### Crystals that contain aluminium compared by minimum direct gaps

For 17 crystals that contain aluminium, the minimum direct gaps were calculated with SIESTA at the LDA level and are given in the table. Structural relaxation had been carried out beforehand with PBE. The mean atomic mass given in the table is obtained from the formula, not from the calculations.

| crystal | structure | mean atomic mass (u) | minimum direct gap (eV) |
|---|---|---|---|
| AlIn5N6 | Cm | 57.09 | 0.18 |
| YScAlN3 | I4mm | 33.81 | 0.45 |
| AlGa6N7 | C2/m | 38.81 | 0.76 |
| Al5GaSb2As4 | P1 | 62.32 | 0.77 |
| InAlN2 | Pmn2_1 | 42.45 | 1.12 |
| AlBiO4 | P3_121 | 49.99 | 1.13 |
| Y2Sc2Al3N7 | R-3m | 31.91 | 1.21 |
| TaAlO4 | Cmmm | 45.32 | 1.59 |
| Al5As2P3 | R3m | 37.77 | 2.02 |
| BaHfAl2O6 | P4/mmm | 46.58 | 2.39 |
| AlSbO4 | P3_121 | 35.46 | 2.52 |
| ScAlGa2O6 | R3 | 30.74 | 3.80 |
| AlGaB2N4 | Pm | 21.79 | 4.19 |
| TaAlO4 | C2/m | 45.32 | 4.22 |
| RbAlSiO4 | P6_3 | 29.22 | 4.39 |
| ScAlO3 | R3c | 23.99 | 4.66 |
| AlPO4 | P3_121 | 20.33 | 5.49 |

There is a tendency for the minimum direct gap to be smaller in crystals whose mean atomic mass is higher. BaHfAl2O6 has a higher mean atomic mass than YScAlN3 (46.58 u against 33.81 u), but its minimum direct gap is larger (2.39 eV against 0.45 eV). The same kind of exception occurs for TaAlO4 (C2/m) and Y2Sc2Al3N7. Although TaAlO4 (C2/m) has the higher mean atomic mass of the two (45.32 u against 31.91 u), its minimum direct gap is larger: 4.22 eV against 1.21 eV. The 9 crystals that contain oxygen have a mean minimum direct gap of 3.35 eV. For the others, the mean is 1.34 eV. With 5.49 eV, AlPO4 has the largest minimum direct gap in the table, while AlIn5N6 has the smallest, 0.18 eV.